### Calculated band gap, electron affinity and mean nearest-neighbour distance for films that contain silicon

We start from a table of 7 films that contain silicon. The columns give the band gap, electron affinity and mean nearest-neighbour distance, which were obtained from PBEsol calculations run in VASP.

| crystal | crystal structure | film | band gap (eV) | electron affinity (eV) | mean nearest-neighbour distance (Å) |
|---|---|---|---|---|---|
| Li2SiO3(110) | Cmc2_1 | 9.3 Å | 4.35 | 1.471 | 1.70 |
| SiO2(100) | I4_1/amd | 5.3 Å | 3.95 | 2.892 | 1.69 |
| MgSiN2(11-20) | P3m1 | 7.7 Å | 1.70 | 3.086 | 1.77 |
| Si2SnN4(010) | P2_1/m | 6.1 Å | 0.76 | 5.191 | 1.72 |
| ZrSiC2(11-20) | R3m | 6.6 Å | 0.75 | 2.914 | 1.92 |
| CdSiTeC(11-20) | R3m | 7.8 Å | 0.74 | 4.358 | 2.07 |
| TaSiC2(11-20) | R3m | 6.4 Å | 0.15 | 4.159 | 1.89 |

If we sort by electron affinity, Si2SnN4(010) comes out on top with 5.191 eV and Li2SiO3(110) ends up last with 1.471 eV. In most rows, the electron affinity is smaller when the band gap is larger. This is a tendency rather than a strict rule. Compare Si2SnN4(010) and TaSiC2(11-20). Si2SnN4(010) has the larger band gap, 0.76 eV against 0.15 eV. But its electron affinity, 5.191 eV, is larger than the 4.159 eV of TaSiC2(11-20). Compare Si2SnN4(010) and ZrSiC2(11-20). Their band gap is nearly the same (0.76 eV and 0.75 eV), but their electron affinity differs clearly: 5.191 eV against 2.914 eV.